For this table we took 7 crystals that contain cobalt and ran PBE calculations in Quantum ESPRESSO to get their Fermi velocity and maximum atomic spin moment. The structures we used had already been relaxed with PBEsol, a different method from the one used here. We did not compute the mean atomic mass. We just read it off the chemical formula.

| crystal | structure | mean Fermi velocity (×10⁵ m/s) | mean atomic mass (u) | max. spin moment of an atom (μB) |
|---|---|---|---|---|
| TlFeCo2 | Heusler | 5.19 | 94.5 | 2.896 |
| Co2Cu | CdI2 type | 4.03 | 60.5 | 1.680 |
| CoCu | WC type | 3.20 | 61.2 | 1.630 |
| AlCo | P3m1 | 2.45 | 43.0 | 1.380 |
| CoRu2Mo | P-6m2 | 3.69 | 89.3 | 1.373 |
| CoNiRu2 | Pmmm | 3.64 | 79.9 | 1.037 |
| In2CoCu | P4/mmm | 6.07 | 88.0 | 0.731 |

Put side by side, mean atomic mass and maximum atomic spin moment showed no clear relation for these crystals.